## Maximum shift of a host atom, gap between filled and empty levels and defect formation energy for point defects in crystals that contain silicon

Calculated values of maximum shift of a host atom, gap between filled and empty levels and defect formation energy are given below for 9 point defects in crystals that contain silicon. All calculations used r2SCAN and were run in the unnamed code.

| crystal | crystal structure | defect | max. shift of a host atom (Å) | gap between filled and empty levels (eV) | defect formation energy (eV) |
|---|---|---|---|---|---|
| Si5GeN8 | I-4 | Ge-on-Si antisite (site 1 of 2), cell of 56 atoms | 0.1 | 4.28 | 2.6 |
| MgSiO3 | R3c | Si-on-Mg antisite, cell of 40 atoms | 0.2 | 2.79 | 6.6 |
| SiGeO4 | C2 | Si vacancy, cell of 35 atoms | 0.9 | 1.30 | 15.3 |
| SiGe | zinc blende | Si-on-Ge antisite, cell of 32 atoms | 0.0 | 0.79 | 0.0 |
| BaSi2 | P4_332 | K interstitial, cell of 25 atoms | 0.6 | 0.00 | 4.6 |
| HfSiC2 | R3m | F interstitial, cell of 29 atoms | 0.1 | 0.00 | -1.4 |
| Si3Sn9O16 | C222 | H interstitial, cell of 29 atoms | 0.1 | 0.00 | 1.4 |
| Ru4Si3Ge | R3 | Ru vacancy (next to 1 Ge, 6 Ru and 6 Si), cell of 31 atoms | 0.2 | 0.00 | 1.6 |
| Si5Ge7Sn2 | Imm2 | H interstitial, cell of 29 atoms | 0.6 | 0.00 | 1.4 |

The defect formation energy ranges from -1.4 eV for the F interstitial in HfSiC2 to 15.3 eV for the Si vacancy in SiGeO4. A higher defect formation energy tends to go with a larger maximum shift of a host atom, although not in every case. This does not hold for every pair. The Ge-on-Si antisite in Si5GeN8 has the higher defect formation energy (2.6 eV against 1.4 eV for the H interstitial in Si5Ge7Sn2), yet its maximum shift of a host atom is smaller: 0.1 Å against 0.6 Å. Averaged over the 3 crystals that contain oxygen, the defect formation energy is 7.8 eV. For the others the mean is 1.5 eV.

Defect energies are given for neutral defects, with atoms exchanged with the pure elements.